## Crystals that contain tellurium: mean nearest-neighbour distance, elastic constant C44 and elastic constant C12

Here we collect calculated values of the mean nearest-neighbour distance, elastic constant C44 and elastic constant C12 for 11 crystals that contain tellurium. Every value comes from PET-OMat-S calculations run in UPET 0.3.1.

```
crystal      structure  mean nearest-neighbour distance (Å)  C44 (GPa)  C12 (GPa)
InTe         rock salt                               3.1463         18      34.17
YTe          rock salt                               3.0834          3      17.71
MgTe          wurtzite                               2.8186         10      28.34
Cd2HgTe2S         P3m1                               2.7227         13      27.48
Mg2Cd4Te3S3       P3m1                               2.6345         12      34.43
MnGaCu2Te4         I-4                               2.6051         18      42.11
Zn3HgTe3S         P3m1                               2.5927         17      31.83
Mg4CdTeS4          R3m                               2.5152         14      36.50
Zn2Cd3TeS4       I-4m2                               2.4969         24      28.08
Zn3TeS2           P3m1                               2.4043         22      34.41
Al2TeN            R-3m                               2.3993         40     117.90
```

Of the crystals listed, InTe has the largest mean nearest-neighbour distance (3.1463 Å) and Al2TeN the smallest (2.3993 Å). The elastic constant C44 and the mean nearest-neighbour distance tend to move in opposite directions: a higher elastic constant C44 mostly goes with a smaller mean nearest-neighbour distance. Compare InTe with Mg2Cd4Te3S3. The elastic constant C44 is 18 GPa for InTe and 12 GPa for Mg2Cd4Te3S3, so InTe has the higher elastic constant C44, but its mean nearest-neighbour distance is larger: 3.1463 Å against 2.6345 Å. MnGaCu2Te4 also departs from the pattern when set against Mg4CdTeS4: its elastic constant C44 is higher (18 GPa against 14 GPa), yet its mean nearest-neighbour distance is larger (2.6051 Å against 2.5152 Å). Bear in mind that such calculations say nothing about whether each of these crystals can be made. Some are known only on paper.